## Calculated defect formation energy, outward shift of the neighbours and maximum shift of a host atom for a set of point defects in crystals that contain carbon

For each of 13 point defects in crystals that contain carbon, we calculated the defect formation energy, outward shift of the neighbours and maximum shift of a host atom with PET-OMat-S, using UPET 0.3.1.

```
crystal   crystal structure                                             defect  defect formation energy (eV)  mean outward shift of neighbours (Å)  max. shift of a host atom (Å)
Si3C                   P3m1   C-on-Si antisite (next to 1 C), cell of 36 atoms                          0.23                                -0.334                          0.334
SiC4                    R3m          C vacancy (site 4 of 8), cell of 39 atoms                          5.25                                 0.194                          0.252
MgAl2C2               P-3m1                       Al vacancy, cell of 29 atoms                          4.51                                 0.126                          0.245
Nb2Si3C5               Imm2          C vacancy (site 2 of 3), cell of 29 atoms                          0.83                                -0.146                          0.244
YB2C2                P4/mbm                        B vacancy, cell of 39 atoms                          2.78                                 0.100                          0.211
Ti3SiC2            P6_3/mmc         Ti vacancy (6-fold site), cell of 47 atoms                          7.18                                 0.071                          0.101
Nb2C              CdI2 type                        C vacancy, cell of 26 atoms                          2.50                                 0.063                          0.070
TiNbAlC               P-3m1                       Al vacancy, cell of 31 atoms                          2.74                                -0.009                          0.068
WMoC                   P3m1                        W vacancy, cell of 26 atoms                          2.22                                -0.066                          0.067
Zr5C2N3                R-3m          N vacancy (site 2 of 2), cell of 39 atoms                          3.36                                 0.056                          0.064
NbMo3CN3               P3m1  Nb-on-Mo antisite (site 1 of 3), cell of 32 atoms                         -1.37                                 0.033                          0.063
HfTi2CN2               I4mm                Ti-on-Hf antisite, cell of 30 atoms                          0.20                                -0.026                          0.035
Zr3CN                   R3c                  C-on-N antisite, cell of 30 atoms                          2.03                                 0.017                          0.021
```

In this set, a higher defect formation energy generally comes with a larger outward shift of the neighbours, although the relation is not strict. Compare the W vacancy in WMoC and the Nb-on-Mo antisite in NbMo3CN3. The defect formation energy of the W vacancy in WMoC (2.22 eV) is higher than that of the Nb-on-Mo antisite in NbMo3CN3 (-1.37 eV), but the outward shift of the neighbours of the W vacancy in WMoC (-0.066 Å) is smaller than that of the Nb-on-Mo antisite in NbMo3CN3 (0.033 Å). The same kind of exception appears for the C vacancy in Nb2Si3C5 and the Ti-on-Hf antisite in HfTi2CN2. With 0.83 eV, the C vacancy in Nb2Si3C5 has a higher defect formation energy than the Ti-on-Hf antisite in HfTi2CN2, which has 0.20 eV. Even so, the outward shift of the neighbours of the C vacancy in Nb2Si3C5 (-0.146 Å) is smaller than that of the Ti-on-Hf antisite in HfTi2CN2 (-0.026 Å).